The Young's modulus, elastic constant C44, elastic constant C11 and elastic constant C12 of 8 crystals of three elements were calculated with TPSS. The program was VASP 6.6.1. The results are in the table.

```
crystal,structure,Young's modulus (GPa),C44 (GPa),C11 (GPa),C12 (GPa)
NaLiCl2,P4/mmm,43.2,16,50.38,17.23
MgAgSn,half-Heusler,57.6,26,81.65,49.51
KPbF3,cubic perovskite,39.6,7,91.99,16.34
HfTeF2,P4/mmm,103.1,22,218.47,9.91
LiRuN,P6_3mc,83.8,21,255.18,201.30
SnPbO3,cubic perovskite,224.0,80,300.85,96.80
PbTiO3,cubic perovskite,258.8,100,327.74,119.47
V4CN3,Pm-3m,445.4,147,629.38,176.17
```

The elastic constant C44 ranges from 7 GPa for KPbF3 to 147 GPa for V4CN3. Crystals with a higher elastic constant C44 mostly have a higher Young's modulus as well. Compare MgAgSn and HfTeF2. The elastic constant C44 is higher for MgAgSn, 26 GPa against 22 GPa. Still, the Young's modulus of MgAgSn is lower, 57.6 GPa against 103.1 GPa.